Using MACE 0.3.16 with MACE-MPA-0, we calculated the outward shift of the neighbours and maximum shift of a host atom of 7 nickel vacancies in crystals that contain oxygen, and the results are collected in the table.

| crystal | crystal structure | defect | mean outward shift of neighbours (Å) | max. shift of a host atom (Å) |
|---|---|---|---|---|
| MgNi4O8 | R-3m | Ni vacancy (site 2 of 2), cell of 25 atoms | 0.044 | 0.050 |
| NiCO3 | R-3c | Ni vacancy, cell of 39 atoms | 0.095 | 0.116 |
| GeNi2O4 | spinel | Ni vacancy, cell of 27 atoms | 0.088 | 0.119 |
| NiO2 | – | Ni vacancy, sheet, cell of 35 atoms | 0.132 | 0.138 |
| MgNiO2 | R-3m | Ni vacancy, cell of 27 atoms | 0.145 | 0.153 |
| NiO | rock salt | Ni vacancy, cell of 31 atoms | 0.158 | 0.158 |
| MgNiO3 | R-3 | Ni vacancy, cell of 39 atoms | 0.182 | 0.215 |

Among all entries, the Ni vacancy in MgNiO3 shows the largest maximum shift of a host atom (0.215 Å) and the Ni vacancy in MgNi4O8 the smallest (0.050 Å). As a rule, though not always, the entries with a larger outward shift of the neighbours also show a larger maximum shift of a host atom. For the Ni vacancy in NiCO3 (outward shift of the neighbours 0.095 Å, maximum shift of a host atom 0.116 Å) and the Ni vacancy in GeNi2O4 (outward shift of the neighbours 0.088 Å, maximum shift of a host atom 0.119 Å), the tendency fails: the larger outward shift of the neighbours belongs to the Ni vacancy in NiCO3, yet its maximum shift of a host atom is smaller.